Here are 11 crystals that contain barium, each with its bulk modulus and volume per atom. The numbers come from calculations with PET-OMAD-S, run in UPET 0.3.1.

| crystal | structure | bulk modulus (GPa) | volume per atom (Å³) |
|---|---|---|---|
| BaSiF6 | R-3m | 56.7 | 13.033 |
| Ba2TiNbO6 | Fm-3m | 169.2 | 13.086 |
| Ba2NbInO6 | P4/mmm | 141.7 | 14.304 |
| BaSrO2 | P-3m1 | 77.6 | 18.320 |
| Ba2Nb2O7 | C2/m | 51.4 | 20.108 |
| Ba3Al3Si2GeH3 | R3 | 48.3 | 20.488 |
| BaSrSi4 | I-4m2 | 50.6 | 23.410 |
| BaMgSi | P4/nmm | 32.9 | 27.334 |
| Ba4S3O | Pm-3m | 48.6 | 29.709 |
| Ba2SrHg3 | P-3m1 | 27.6 | 32.949 |
| Ba4I7Cl | Pm | 20.7 | 38.998 |

In most cases, the crystals with the higher bulk modulus show the smaller volume per atom. Ba2NbInO6 and BaSiF6 break the pattern. The bulk modulus of Ba2NbInO6, 141.7 GPa, is higher than the 56.7 GPa of BaSiF6. Even so, its volume per atom is larger: 14.304 Å³ against 13.033 Å³. Of all the crystals here, Ba4I7Cl has the largest volume per atom, at 38.998 Å³. BaSiF6 has the smallest, at 13.033 Å³. Whether all of these crystals can be made is a question these calculations leave open. Some exist only on paper.